**A table of outward shift of the neighbours and defect formation energy for point defects in crystals that contain antimony**

Calculations with PET-OMat-S in UPET 0.3.1 provide the outward shift of the neighbours and defect formation energy of the 12 point defects in crystals that contain antimony gathered in the table below.

```
crystal      crystal structure                                                                 defect  mean outward shift of neighbours (Å)  defect formation energy (eV)
InAlSb2                   P3m1                                    In-on-Al antisite, cell of 36 atoms                                 0.126                         0.001
Mg3Sb2                   P-3m1                             Mg vacancy (6-fold site), cell of 44 atoms                                 0.079                         1.324
Al4GaInSb6                P3m1                      Al-on-Sb antisite (site 4 of 6), cell of 36 atoms                                −0.121                         1.613
In5SbP4                    R3m                      Sb-on-In antisite (site 5 of 5), cell of 30 atoms                                 0.106                         1.620
Ga6Sb3AsP2                P3m1                       Ga-on-P antisite (site 1 of 2), cell of 36 atoms                                 0.053                         1.645
FeNi6Sb                 P4/mmm                                           Fe vacancy, cell of 31 atoms                                −0.020                         1.753
TiCoSb            half-Heusler                                           Co vacancy, cell of 23 atoms                                −0.041                         2.017
In4Sb3As                 P-43m                                           As vacancy, cell of 31 atoms                                −0.181                         2.261
Ti2AlNi2Sb                 R3m             Ni vacancy (next to 3 Al, 1 Sb and 4 Ti), cell of 23 atoms                                −0.043                         2.644
Al2Ga2SbAs3                R3m                             As vacancy (site 3 of 3), cell of 31 atoms                                −0.129                         2.924
Al4SbAs3                 P-42m  Al vacancy, +1.5% biaxial strain in the (001) plane, cell of 63 atoms                                −0.287                         3.062
In6SbAs2P3               P-4m2                             In vacancy (site 3 of 3), cell of 23 atoms                                −0.172                         3.343
```

The highest defect formation energy in the table belongs to the In vacancy in In6SbAs2P3 and the lowest to the In-on-Al antisite in InAlSb2, the two values being 3.343 eV and 0.001 eV. The outward shift of the neighbours broadly moves against the defect formation energy, so that crystals whose defect formation energy is higher tend to have an outward shift of the neighbours that is smaller. A departure from this tendency is seen for the Fe vacancy in FeNi6Sb and the Al-on-Sb antisite in Al4GaInSb6. Of the two, the Fe vacancy in FeNi6Sb has the higher defect formation energy, 1.753 eV compared with 1.613 eV, whereas its outward shift of the neighbours, −0.020 Å, is larger than the −0.121 Å of the Al-on-Sb antisite in Al4GaInSb6. Among the 5 crystals that contain arsenic, the defect formation energy is 2.647 eV on average, while the remaining crystals give a mean of 1.567 eV. The Al-on-Sb antisite in Al4GaInSb6 and the Sb-on-In antisite in In5SbP4 have nearly the same defect formation energy, 1.613 eV and 1.620 eV, but their outward shifts of the neighbours differ clearly, at −0.121 Å and 0.106 Å.